A table of computed distance to the site's neighbours, change in volume per atom and substitution energy for lead-doped crystals

Using MACE-MPA-0 in MACE, we computed the distance to the site's neighbours, change in volume per atom and substitution energy of 19 lead-doped crystals. The table summarizes these results.

| crystal | crystal structure | defect | mean distance to neighbours (Å) | change in volume (%) | substitution energy (eV) |
|---|---|---|---|---|---|
| Sc3TiN4 | Pm-3m | Pb-doped, cell of 32 atoms | 2.4467 | 3.73 | 5.75 |
| InAs | rock salt | Pb-doped, cell of 32 atoms | 2.9605 | 0.99 | 0.23 |
| Mg5Al3 | Amm2 | Pb-doped, cell of 64 atoms | 3.1647 | 1.16 | 0.13 |
| MoN | P6_3/mmc | Pb-doped, cell of 32 atoms | 2.4102 | 4.10 | 6.27 |
| LiCl | R-3m | Pb-doped, +1% biaxial strain in the (111) plane, cell of 32 atoms | 2.8272 | 2.14 | 3.19 |
| Ga3In2As5 | R3m | Pb-doped, cell of 30 atoms | 2.7404 | 0.97 | 1.01 |
| Sc3In2N5 | C2/m | Pb-doped, cell of 30 atoms | 2.4122 | 2.26 | 2.04 |
| NaSn2 | C2/m | Pb-doped, cell of 24 atoms | 3.0496 | 0.73 | 0.29 |
| Al2In3N5 | R3m | Pb-doped, cell of 40 atoms | 2.2002 | 0.93 | 1.53 |
| AlGa3In4N8 | P3m1 | Pb-doped, cell of 48 atoms | 2.2291 | 0.78 | 1.87 |
| GaAlN2 | R3m | Pb-doped, cell of 28 atoms | 2.1914 | 3.74 | 3.68 |
| Ru7Mo | Cmm2 | Pb-doped, cell of 32 atoms | 2.7971 | 1.02 | 2.42 |
| KNa2BN2 | I4/mmm | Pb-doped, cell of 30 atoms | 2.7657 | 3.78 | 2.31 |
| InGaZnO4 | R3m | Pb-doped, cell of 28 atoms | 2.1741 | 4.66 | 3.53 |
| In2Si2O7 | Fd-3m | Pb-doped, cell of 44 atoms | 2.2355 | 1.71 | 2.50 |
| ScAlInN3 | P3m1 | Pb-doped, cell of 24 atoms | 2.3964 | 2.20 | 2.16 |
| Ga2InN3 | P6_3mc | Pb-doped, cell of 36 atoms | 2.2155 | 1.08 | 1.94 |
| GaBN2 | P3m1 | Pb-doped, cell of 48 atoms | 2.1339 | 2.43 | 4.98 |
| AlInAs2 | P-4m2 | Pb-doped, +3% biaxial strain in the (001) plane, cell of 32 atoms | 2.7904 | 1.86 | 1.31 |

Among these crystals, the change in volume per atom is largest for Pb-doped InGaZnO4 (4.66 %). It is smallest for Pb-doped NaSn2 (0.73 %). We observe a positive trend between the substitution energy and the change in volume per atom. Exceptions may occur. An exception appears for Pb-doped AlGa3In4N8 and Pb-doped Mg5Al3. Their substitution energies are 1.87 eV and 0.13 eV, so the substitution energy of Pb-doped AlGa3In4N8 is higher. Their changes in volume per atom are 0.78 % and 1.16 %, so the change in volume per atom of Pb-doped AlGa3In4N8 is smaller.